**Crystals of space group Cm: minimum direct gaps**

Calculated minimum direct gaps of 14 crystals of space group Cm. Method PW91, program SIESTA. Prior structure relaxation: PBE. Mean atomic mass: from the formula, not from the calculations.

| crystal | minimum direct gap (eV) | mean atomic mass (u) |
|---|---|---|
| ZnCdSn2O6 | 1.00 | 51.12 |
| GaIn3P4 | 0.59 | 67.26 |
| ScGa3O6 | 2.43 | 35.01 |
| Ge2Bi2Te4S | 0.21 | 122.85 |
| AlInO3 | 1.53 | 37.96 |
| Si9Ge5 | 0.98 | 43.99 |
| KNaPt4Se3S3 | 1.01 | 97.96 |
| Al2B3N5 | 3.00 | 15.64 |
| AlGa3O6 | 2.42 | 33.21 |
| Al3GaIn4N8 | 0.79 | 45.13 |
| Zn4Cd4Te7S | 0.57 | 102.28 |
| In2Cd3GeO8 | 0.44 | 54.82 |
| Zn5CdS6 | 1.95 | 52.64 |
| Ga3InO6 | 1.57 | 42.00 |

Of all entries, Al2B3N5 has the largest minimum direct gap and Ge2Bi2Te4S the smallest minimum direct gap, with 3.00 eV and 0.21 eV. Crystals with a larger minimum direct gap mostly have a lower mean atomic mass. KNaPt4Se3S3 and Al3GaIn4N8 go against this. KNaPt4Se3S3 has the larger minimum direct gap (1.01 eV against 0.79 eV) but a higher mean atomic mass (97.96 u against 45.13 u). Zn5CdS6 and Si9Ge5 are a further exception: Zn5CdS6 has the larger minimum direct gap (1.95 eV against 0.98 eV), yet its mean atomic mass is higher (52.64 u against 43.99 u). Crystals that contain germanium (3 of them) average 0.54 eV in minimum direct gap, against 1.53 eV for the others.

These calculations do not show whether all of these crystals can be made. Some exist only on paper.